This table holds calculated effective electron mass and minimum direct gap for 7 crystals that contain caesium. The calculations were done in FLEUR MaX-R8.1 at the WC level. The calculations used structures that had first been relaxed with PBE.

| crystal | structure | electron mass (mₑ) | minimum direct gap (eV) |
|---|---|---|---|
| Cs2NaBiF6 | Fm-3m | 2.878 | 5.1 |
| Cs2NaYF6 | Fm-3m | 0.463 | 6.8 |
| CsRbCd2F6 | Fm-3m | 0.415 | 3.1 |
| CsKICl | R3m | 0.386 | 3.8 |
| CsMgCl3 | P6_3/mmc | 0.379 | 5.0 |
| Cs2AgAsCl6 | Fm-3m | 0.333 | 2.2 |
| Cs2Ga2SO3 | R-3m | 0.217 | 1.8 |

There is a tendency for the minimum direct gap to be larger when the effective electron mass is larger. Compare CsRbCd2F6 with CsMgCl3. The effective electron mass of CsRbCd2F6 is larger (0.415 mₑ against 0.379 mₑ), while its minimum direct gap is smaller (3.1 eV against 5.0 eV), contrary to the tendency. Of the crystals in the table, Cs2NaYF6 has the largest minimum direct gap (6.8 eV) and Cs2Ga2SO3 the smallest (1.8 eV).